Here we collect 7 point defects in crystals that contain magnesium. For each one the table gives the density of states near the Fermi level, defect formation energy, maximum shift of a host atom and outward shift of the neighbours, calculated with PBEsol using Quantum ESPRESSO.

```json
[
  {"crystal": "CaLi4MgSi2", "crystal structure": "R3m", "defect": "Li vacancy (next to 4 Li, 3 Mg and 3 Si), cell of 31 atoms", "DOS within 0.4 eV of the Fermi level (states/eV per atom)": 0.215, "defect formation energy (eV)": 0.48, "max. shift of a host atom (Å)": 1.0, "mean outward shift of neighbours (Å)": -0.276},
  {"crystal": "Mg2Au3", "crystal structure": "P-3m1", "defect": "Au-on-Mg antisite, cell of 30 atoms", "DOS within 0.4 eV of the Fermi level (states/eV per atom)": 0.314, "defect formation energy (eV)": 1.54, "max. shift of a host atom (Å)": 0.4, "mean outward shift of neighbours (Å)": -0.020},
  {"crystal": "Ba2Mg", "crystal structure": "I4/mcm", "defect": "Mg vacancy, cell of 23 atoms", "DOS within 0.4 eV of the Fermi level (states/eV per atom)": 1.548, "defect formation energy (eV)": 0.41, "max. shift of a host atom (Å)": 0.2, "mean outward shift of neighbours (Å)": 0.028},
  {"crystal": "MgTi2O4", "crystal structure": "spinel", "defect": "Mg vacancy, cell of 27 atoms", "DOS within 0.4 eV of the Fermi level (states/eV per atom)": 0.493, "defect formation energy (eV)": 1.54, "max. shift of a host atom (Å)": 0.1, "mean outward shift of neighbours (Å)": 0.103},
  {"crystal": "Mg6AgAu", "crystal structure": "P4/mmm", "defect": "Mg-on-Au antisite, cell of 32 atoms", "DOS within 0.4 eV of the Fermi level (states/eV per atom)": 0.359, "defect formation energy (eV)": 1.74, "max. shift of a host atom (Å)": 0.1, "mean outward shift of neighbours (Å)": 0.087},
  {"crystal": "LaMgNi4", "crystal structure": "F-43m", "defect": "Mg-on-Ni antisite, cell of 24 atoms", "DOS within 0.4 eV of the Fermi level (states/eV per atom)": 0.754, "defect formation energy (eV)": 0.64, "max. shift of a host atom (Å)": 0.1, "mean outward shift of neighbours (Å)": 0.054},
  {"crystal": "MgCdAg2", "crystal structure": "Heusler", "defect": "Mg-on-Cd antisite, cell of 32 atoms", "DOS within 0.4 eV of the Fermi level (states/eV per atom)": 0.279, "defect formation energy (eV)": -0.24, "max. shift of a host atom (Å)": 0.0, "mean outward shift of neighbours (Å)": -0.033}
]
```

If you compare pairs of crystals, the one with the larger outward shift of the neighbours mostly also has the higher density of states near the Fermi level. Not every pair follows this. For the Mg vacancy in MgTi2O4 the outward shift of the neighbours is 0.103 Å and the density of states near the Fermi level is 0.493 states/eV per atom. For the Mg vacancy in Ba2Mg they are 0.028 Å and 1.548 states/eV per atom. So the larger outward shift of the neighbours here comes with the lower density of states near the Fermi level. The Mg vacancy in Ba2Mg comes out on top in density of states near the Fermi level, at 1.548 states/eV per atom, while the Li vacancy in CaLi4MgSi2 sits at the bottom with 0.215 states/eV per atom.